## Band gaps computed for crystals of space group Cm

For 9 crystals of space group Cm, the table reports band gaps as obtained from calculations with r2SCAN. These calculations were carried out in VASP. All calculations start from structures that had been relaxed with PBE. The mean atomic mass is not a calculated result. It follows directly from the chemical formula.

\begin{tabular}{lrr}
\hline
crystal & mean atomic mass (u) & band gap (eV) \\
\hline
Y2GaBN4 & 39.3 & 0.814 \\
Ni3Au2Sn2 & 115.3 & 0.000 \\
Al5GaN6 & 24.1 & 4.157 \\
Zr3Ti3MoN7 & 43.7 & 0.000 \\
SnC & 65.4 & 0.000 \\
GaB5P6 & 25.8 & 0.337 \\
Al2Ga2InSb2As3 & 77.7 & 0.646 \\
NaLiSi2Ge2N6 & 26.3 & 3.825 \\
Sn2Sb2Se5 & 97.3 & 0.000 \\
\hline
\end{tabular}

The data show a tendency for the mean atomic mass and the band gap to move in opposite directions. A crystal with a higher mean atomic mass mostly has a smaller band gap. A counterexample is found in Y2GaBN4 and GaB5P6. With 39.3 u against 25.8 u, Y2GaBN4 has the higher mean atomic mass. With 0.814 eV against 0.337 eV, its band gap is still larger than that of GaB5P6. A similar mean atomic mass does not imply a similar band gap. GaB5P6 and NaLiSi2Ge2N6 have mean atomic masses of 25.8 u and 26.3 u but band gaps of 0.337 eV and 3.825 eV.